For 9 crystals that contain oxygen, the band gaps were calculated with LAK using VASP, and the results are collected in the table below. All structures were first relaxed with PBEsol and then used unchanged in the calculations. The mean atomic mass in the table is not a calculated result but follows directly from the chemical formula.

| crystal | structure | band gap (eV) | mean atomic mass (u) |
|---|---|---|---|
| Mg3ZnO4 | P4/mmm | 3.61 | 25.3 |
| SrCoNO2 | P4/mmm | 0.00 | 38.5 |
| WMoO6 | Cmcm | 0.74 | 47.0 |
| K2NbBiO6 | P4/mmm | 0.00 | 47.6 |
| ScTaO4 | Cmc2_1 | 4.12 | 48.3 |
| SrLaGaO4 | I4mm | 3.92 | 51.5 |
| Hf3TiO8 | Immm | 3.16 | 59.3 |
| ZrHf3O8 | I-42m | 5.16 | 62.9 |
| ZnCoTeO | P3m1 | 0.00 | 67.0 |

A near-identical mean atomic mass, 47.6 u for K2NbBiO6 and 48.3 u for ScTaO4, does not bring a similar band gap. The values are 0.00 eV and 4.12 eV. There is no obvious connection between the mean atomic mass and the band gap of these crystals.